**Longitudinal speed of sound, transverse speed of sound and elastic constant C11, computed for crystals that contain oxygen**

The table below lists longitudinal speed of sound, transverse speed of sound and elastic constant C11 for 15 crystals that contain oxygen, all calculated with SevenNet-0 in SevenNet 0.13.0.

<table>
<tr><th>crystal</th><th>structure</th><th>longitudinal speed of sound (km/s)</th><th>transverse speed of sound (km/s)</th><th>C11 (GPa)</th></tr>
<tr><td>NaCu3O2</td><td>R-3m</td><td>4.0</td><td>0.87</td><td>81.32</td></tr>
<tr><td>NaFe4BiO8</td><td>R3m</td><td>4.8</td><td>2.20</td><td>169.27</td></tr>
<tr><td>MgCo7O8</td><td>P3m1</td><td>5.3</td><td>2.25</td><td>139.40</td></tr>
<tr><td>ZrHfSn2O6</td><td>R3m</td><td>4.7</td><td>2.39</td><td>185.09</td></tr>
<tr><td>BaTaSbO6</td><td>P312</td><td>4.6</td><td>2.40</td><td>179.24</td></tr>
<tr><td>ZrO2</td><td>P4_2/nmc</td><td>5.9</td><td>2.60</td><td>318.30</td></tr>
<tr><td>KLaO2</td><td>P6_3/mmc</td><td>5.6</td><td>2.62</td><td>139.55</td></tr>
<tr><td>PrYO2F2</td><td>R3m</td><td>5.8</td><td>3.08</td><td>193.77</td></tr>
<tr><td>ZnSnO3</td><td>R3c</td><td>6.2</td><td>3.15</td><td>281.45</td></tr>
<tr><td>CaZnO2</td><td>I4_1/amd</td><td>6.2</td><td>3.20</td><td>165.72</td></tr>
<tr><td>Li2HfWO6</td><td>R3</td><td>5.6</td><td>3.24</td><td>207.09</td></tr>
<tr><td>Sc2GaInO6</td><td>P-6m2</td><td>7.0</td><td>3.50</td><td>252.62</td></tr>
<tr><td>ScAl2RuO6</td><td>R3</td><td>7.4</td><td>3.78</td><td>308.53</td></tr>
<tr><td>Li2TaPO6</td><td>R3</td><td>7.4</td><td>4.33</td><td>301.42</td></tr>
<tr><td>ScTiAl2O6</td><td>R3</td><td>8.5</td><td>4.47</td><td>326.51</td></tr>
</table>

In this set the elastic constant C11 is highest for ScTiAl2O6 (326.51 GPa) and lowest for NaCu3O2 (81.32 GPa). In most cases, a crystal whose elastic constant C11 is higher also has a higher longitudinal speed of sound. Compared with CaZnO2, Li2HfWO6 has a higher elastic constant C11, 207.09 GPa against 165.72 GPa. Even so, its longitudinal speed of sound of 5.6 km/s is lower than that of CaZnO2, 6.2 km/s. A mean elastic constant C11 of 295.89 GPa holds for the 3 crystals that contain scandium. For the remaining crystals it is 196.80 GPa.